For 8 crystals that contain sodium, the band gap, density, formation energy and volume per atom were calculated with r2SCAN in the unnamed code. The results are given in the following table.

```
crystal     structure  band gap (eV)  density (g/cm³)  formation energy (eV/atom)  volume per atom (Å³)
NaS             P-62m            1.2             2.05                      -1.022                  22.3
NaZnP          P4/nmm            1.2             3.55                      -0.529                  18.6
NaLiCu2O2        Immm            1.7             3.92                      -1.156                  13.3
NaSbTe2          P3m1            0.6             4.15                      -0.414                  40.0
Na4WMoO8        F-43m            5.0             4.44                      -2.289                  13.4
Na2Hg          I4/mcm            0.0             4.66                      -0.185                  29.3
BaNaLaTeO6      F-43m            3.6             6.35                      -2.413                  13.7
NaPt4Sb2         R-3m            0.0            12.43                      -0.334                  20.0
```

Of the crystals in the table, NaSbTe2 has the largest volume per atom, at 40.0 Å³, and NaLiCu2O2 has the smallest, at 13.3 Å³. The data indicate that band gap and volume per atom tend to move in opposite directions. A larger band gap is mostly accompanied by a smaller volume per atom. One exception is NaSbTe2, compared with NaPt4Sb2. Although the band gap of NaSbTe2 is larger (0.6 eV against 0.0 eV), its volume per atom (40.0 Å³) is larger than that of NaPt4Sb2 (20.0 Å³). The 3 crystals that contain oxygen have a mean volume per atom of 13.5 Å³, compared with 26.0 Å³ for the remaining crystals.